The entries in the table are the minimum direct gaps of 16 crystals that contain tin, computed with r2SCAN+rVV10 in VASP. Before these calculations, the structures were relaxed with a different method, PBEsol. No calculation enters the mean atomic mass. It follows from the formula of each crystal.

\begin{tabular}{lrrr}
\hline
crystal & structure & minimum direct gap (eV) & mean atomic mass (u) \\
\hline
Si5SnC6 & P3m1 & 2.746 & 27.60 \\
Si2Ge3SnN8 & Pm & 2.703 & 36.06 \\
HfSiSn2O8 & Cmm2 & 2.659 & 47.67 \\
SnO2 & Pbcn & 1.897 & 50.24 \\
SnO2 & P4\_2/mnm & 1.566 & 50.24 \\
Zr2HfSnO8 & P-4m2 & 3.172 & 50.64 \\
Hf2SiSnO8 & P-1 & 3.618 & 52.65 \\
HfTiSn2O6 & Fm-3m & 2.118 & 55.98 \\
SnGeSiC & Pmn2\_1 & 0.417 & 57.86 \\
HfSnO4 & P2\_1/m & 3.308 & 60.20 \\
Si7Sn5 & Cm & 0.547 & 65.85 \\
GeSn6C5 & R3 & 0.364 & 70.41 \\
SnSeS & Cm & 0.707 & 76.58 \\
ZrSnSe4 & I-4 & 1.385 & 87.64 \\
GeSnTeS & R3m & 0.233 & 87.75 \\
GeSnTeSe & R3m & 0.265 & 99.48 \\
\hline
\end{tabular}

The minimum direct gap ranges from 0.233 eV for GeSnTeS to 3.618 eV for Hf2SiSnO8. There is a general tendency in the table for the mean atomic mass to be lower when the minimum direct gap is larger. HfSnO4 and SnO2 (Pbcn) show that the rule can fail. The minimum direct gap is larger for HfSnO4 (3.308 eV) than for SnO2 (Pbcn) (1.897 eV), whereas the mean atomic mass is higher for HfSnO4 (60.20 u) than for SnO2 (Pbcn) (50.24 u). Averaged over the 5 crystals that contain hafnium, the minimum direct gap is 2.975 eV. For the remaining crystals the mean is 1.166 eV.